# Net spin moments per atom of crystals of four elements

SIESTA was used with BLYP to calculate net spin moments per atom. The calculations cover 6 crystals of four elements. The table below gives the results. Structure relaxation was done in a separate step with LDA. Mean atomic masses are taken from the chemical formulas. They are not outputs of the calculations.

```
crystal     structure  net moment per atom (μB)  mean atomic mass (u)
Sr2NiWO6         I4/m                     0.200                  51.4
V2IrRuO8         P2/m                     0.087                  43.6
VIrRu2O8           Pm                     0.038                  47.8
VGaAg2Te4         I-4                     0.250                 105.9
GaFeAg2Te4        I-4                     0.439                 106.5
Sr2CoWO6         I4/m                     0.300                  51.4
```

For GaFeAg2Te4, the net spin moment per atom is 0.439 μB. No other crystal in the table reaches this value. At the other end, VIrRu2O8 has the smallest net spin moment per atom, 0.038 μB. As a rule, the mean atomic mass is higher in crystals whose net spin moment per atom is larger. V2IrRuO8 and VIrRu2O8 are an example of an exception. Although the net spin moment per atom of V2IrRuO8 is larger, at 0.087 μB against 0.038 μB, its mean atomic mass is lower, at 43.6 u against 47.8 u. Averaged over the 3 crystals that contain vanadium, the net spin moment per atom is 0.125 μB. Averaged over the others, it is 0.313 μB.